What follows is a table of 10 crystals that contain aluminium. The minimum direct gaps in it were calculated at the PBEsol level with ABINIT. The mean atomic mass is listed for reference. It is fixed by the composition, not computed.

| crystal | structure | minimum direct gap (eV) | mean atomic mass (u) |
|---|---|---|---|
| AlGaO3 | R3 | 4.01 | 28.94 |
| SrAl4O7 | C2/c | 3.79 | 25.63 |
| Al7InN8 | P4/mmm | 3.60 | 25.98 |
| GaAl3N4 | P-43m | 3.32 | 25.84 |
| LuScAl2O6 | Fm-3m | 1.79 | 36.99 |
| Al4GaAsP4 | Cm | 1.73 | 37.65 |
| AlGa3P4 | R3m | 1.71 | 45.01 |
| Y3AlIn4N8 | C222 | 0.89 | 54.06 |
| Al2SbAs | P-4m2 | 0.62 | 62.66 |
| Al2Ga2PN3 | Pm | 0.28 | 33.30 |

Of all the entries, Al2Ga2PN3 has the smallest minimum direct gap (0.28 eV), while AlGaO3 has the largest (4.01 eV). On the whole, mean atomic mass and minimum direct gap move in opposite directions here. Where the mean atomic mass is higher, the minimum direct gap is usually smaller. Compare AlGa3P4 with Al2Ga2PN3. Although AlGa3P4 has the higher mean atomic mass, 45.01 u against 33.30 u, its minimum direct gap of 1.71 eV is larger than that of Al2Ga2PN3, 0.28 eV. We see the same kind of exception with AlGaO3 and GaAl3N4. Although the mean atomic mass of AlGaO3 is higher (28.94 u against 25.84 u), its minimum direct gap is larger: 4.01 eV for AlGaO3 versus 3.32 eV for GaAl3N4. Averaged over the 3 crystals that contain oxygen, the minimum direct gap comes to 3.20 eV, compared with 1.74 eV for the remaining ones.